# Crystals that contain oxygen: band gap, mean nearest-neighbour distance and effective electron mass

For 10 crystals that contain oxygen we computed the band gap, mean nearest-neighbour distance and effective electron mass at the AM05 level in SIESTA 5.4.2. The results are given in the following table. The mean atomic mass column is derived from the formula alone and is not part of the computed results.

```
crystal,band gap (eV),mean atomic mass (u),mean nearest-neighbour distance (Å),electron mass (mₑ)
InGaZnO4 (R3m),1.24,44.8,2.00,0.19
Rb2S3N2O3 (Pm),1.12,34.3,1.76,1.25
HfSnPb2O6 (I4mm),2.39,80.8,2.16,0.31
CaSeO4 (I4_1/a),2.79,30.5,1.82,0.55
ScAgO2 (P6_3/mmc),2.18,46.2,2.08,0.57
RbIO4 (F-43m),1.98,46.1,2.12,0.62
CsNaSeO4 (P-3m1),3.08,42.7,2.01,0.57
LuScP2O8 (I-4m2),4.41,34.2,1.66,2.80
ZrGe2SnO6 (P4/mmm),1.49,45.1,2.19,0.29
NaAuO2 (Cmcm),0.92,63.0,2.12,0.79
```

As a rule of thumb for this table, the higher the mean atomic mass, the larger the mean nearest-neighbour distance, although the trend is not strict. One exception is NaAuO2 compared with ZrGe2SnO6: NaAuO2 has the higher mean atomic mass of the two (63.0 u against 45.1 u), yet its mean nearest-neighbour distance is smaller (2.12 Å against 2.19 Å). Looking at the mean nearest-neighbour distance, ZrGe2SnO6 comes out on top with 2.19 Å, and LuScP2O8 comes last with 1.66 Å. Keep in mind that AM05 usually gives band gaps smaller than those measured.